Table of defect formation energy and maximum gap near the Fermi level for point defects in crystals that contain indium

Listed here are 9 point defects in crystals that contain indium with their defect formation energy and maximum gap near the Fermi level. I obtained every value from PBEsol calculations run in VASP 6.6.1.

\begin{tabular}{lrrrr}
\hline
crystal & crystal structure & defect & defect formation energy (eV) & max. gap near the Fermi level (eV) \\
\hline
MgAlInO4 & Imma & In vacancy, cell of 27 atoms & 8.08 & 2.69 \\
ScAl2InN4 & P2/m & N vacancy (next to 3 Al, 1 In and 2 Sc), cell of 31 atoms & 3.47 & 1.35 \\
AlGaInP3 & P3m1 & Al-on-Ga antisite (site 1 of 2), cell of 36 atoms & -0.37 & 0.85 \\
MgIn4CdO8 & F-43m & O vacancy (next to 3 In and 1 Mg), cell of 27 atoms & 4.29 & 0.50 \\
Al2GaInSb4 & I-42m & Ga-on-Al antisite, cell of 32 atoms & 0.02 & 0.48 \\
ScAlIn2N4 & Cmmm & N interstitial, cell of 33 atoms & 2.82 & 0.45 \\
GaIn2N3 & P3m1 & N vacancy (site 5 of 6), cell of 35 atoms & 1.44 & 0.34 \\
In2AsP & R3m & P interstitial, cell of 29 atoms & 2.47 & 0.30 \\
Ga2In2AsP3 & R3m & In vacancy (next to 4 P), cell of 31 atoms & 3.50 & 0.25 \\
\hline
\end{tabular}

I see no clear relation between maximum gap near the Fermi level and defect formation energy in this table. I find the largest value of maximum gap near the Fermi level for the In vacancy in MgAlInO4, 2.69 eV, and the smallest for the In vacancy in Ga2In2AsP3, 0.25 eV. Among the 5 entries that contain aluminium, the maximum gap near the Fermi level averages 1.16 eV. The remaining crystals average 0.35 eV.